**Computed minimum direct gaps of crystals that contain nitrogen**

This table collects calculated minimum direct gaps for 6 crystals that contain nitrogen. The calculations used revPBE+D3(BJ) and were carried out in GPAW 26.7.0. The crystal structures were relaxed with PBEsol before these calculations. The mean atomic mass is not a calculated result but follows directly from the formula.

| crystal | structure | minimum direct gap (eV) | mean atomic mass (u) |
|---|---|---|---|
| Ge3N4 | P6_3/m | 2.2 | 39.13 |
| Si3Ge2SnN8 | C2 | 2.5 | 32.88 |
| BaSr3Si4N8 | Cm | 3.0 | 39.04 |
| Si2GeN4 | P2_1/m | 3.9 | 26.40 |
| Al5BN6 | R3 | 4.4 | 19.15 |
| BN | wurtzite | 8.4 | 12.41 |

As a rule, the minimum direct gap falls as the mean atomic mass rises, although individual crystals deviate. The tendency does not hold for BaSr3Si4N8 and Si3Ge2SnN8. Although BaSr3Si4N8 has a higher mean atomic mass (39.04 u against 32.88 u), its minimum direct gap is larger (3.0 eV against 2.5 eV).